# Longitudinal speed of sound, elastic constant C33 and minimum direct gap across crystals that contain aluminium

The longitudinal speed of sound, elastic constant C33 and minimum direct gap shown below for 8 crystals that contain aluminium were calculated with PBEsol, with every run done in VASP.

| crystal | longitudinal speed of sound (km/s) | C33 (GPa) | minimum direct gap (eV) |
|---|---|---|---|
| Al6MoO12 (R-3) | 9.4 | 359.31 | 2.5 |
| Al2BSbP2 (P3m1) | 6.8 | 192.11 | 1.4 |
| LuYScAlO6 (R3) | 6.7 | 206.55 | 4.5 |
| AlGaIn2N4 (P-42m) | 6.6 | 222.68 | 0.8 |
| AlGaS3 (R32) | 6.6 | 171.26 | 1.7 |
| Al3As2P (I-4m2) | 6.3 | 113.37 | 1.7 |
| Y3Al2InN6 (P31m) | 6.3 | 166.24 | 1.3 |
| Al2In3P5 (R3m) | 5.6 | 141.41 | 1.2 |

At the two ends of the longitudinal speed of sound range stand Al6MoO12, at the top with 9.4 km/s, and Al2In3P5, at the bottom with 5.6 km/s. There is a general trend for the longitudinal speed of sound and the elastic constant C33 to rise together, although it does not hold for every crystal. Al2BSbP2 goes against the trend when set beside AlGaIn2N4. Its longitudinal speed of sound is higher, 6.8 km/s against 6.6 km/s, while its elastic constant C33 is lower, 192.11 GPa against 222.68 GPa. The 3 crystals that contain indium have a mean longitudinal speed of sound of 6.2 km/s, compared with 7.2 km/s for the rest.